The table below lists the calculated elastic constant C33, elastic constant C11 and formation energy of 14 crystals of space group I-4m2, obtained with PBEsol in the unnamed code.

| crystal | C33 (GPa) | C11 (GPa) | formation energy (eV/atom) |
|---|---|---|---|
| HfTaNb2C4 | 712 | 704 | -0.7515 |
| ZrHfTi2N4 | 596 | 601 | -1.8656 |
| Ti4CN2 | 474 | 422 | -1.4387 |
| HfNiRuSi2 | 355 | 298 | -0.7746 |
| NbWO4 | 319 | 752 | -2.2407 |
| TiAl2Ir | 238 | 240 | -0.6566 |
| NbInO4 | 177 | 316 | -2.2316 |
| LaCuAuGe2 | 173 | 174 | -0.6190 |
| Zn3Be2SeS4 | 123 | 146 | -0.8616 |
| Ga2InAs3 | 97 | 116 | -0.2557 |
| In5As2P3 | 87 | 108 | -0.1993 |
| In2CuPSe2 | 84 | 106 | -0.3364 |
| In5Bi2P3 | 71 | 86 | -0.0323 |
| LiIn2BiSe2 | 32 | 63 | -0.4809 |

The highest formation energy in the table belongs to In5Bi2P3 (-0.0323 eV/atom), and the lowest to NbWO4 (-2.2407 eV/atom). Broadly, crystals with a higher elastic constant C11 tend to have a lower formation energy. Still, there are departures from the trend, such as HfTaNb2C4 and NbInO4. Here HfTaNb2C4 has the higher elastic constant C11, at 704 GPa against 316 GPa, while its formation energy is higher, at -0.7515 eV/atom against -2.2316 eV/atom.